## Results for films with (110) faces: minimum direct gap and electron affinity

For 9 films with (110) faces, the minimum direct gap and electron affinity were calculated with HSE06, using VASP 6.6.1. The results are given in the table below. Structural relaxation was done in advance with PBEsol, and these calculations start from the relaxed structures.

| crystal | crystal structure | film | minimum direct gap (eV) | electron affinity (eV) |
|---|---|---|---|---|
| GaP(110) | – | 8 Å, P at the surface | 2.533 | 3.92 |
| CsCl(110) | rock salt | 9.8 Å | 5.422 | 1.04 |
| TiC(110) | zinc blende | 10.0 Å | 1.145 | 3.05 |
| ZrPtGe(110) | half-Heusler | 10.8 Å | 0.554 | 3.73 |
| ZnSe(110) | zinc blende | 10.0 Å | 2.943 | 3.35 |
| YAl2N3(110) | Cmc2_1 | 15.0 Å | 3.010 | 1.45 |
| CsF(110) | rock salt | 12.8 Å | 5.695 | 0.83 |
| ScAlN2(110) | P4/mmm | 12.9 Å | 2.363 | 1.90 |
| KHS(110) | P2_1/m | 9.5 Å | 4.235 | 1.13 |

The minimum direct gap and the electron affinity mostly move in opposite directions. A crystal with a larger minimum direct gap usually has a smaller electron affinity. Comparing GaP(110) with TiC(110) shows an exception. The minimum direct gap of GaP(110) is larger (2.533 eV against 1.145 eV), while its electron affinity is larger (3.92 eV against 3.05 eV). At the upper end of the electron affinity values is GaP(110), with 3.92 eV. At the lower end is CsF(110), with 0.83 eV.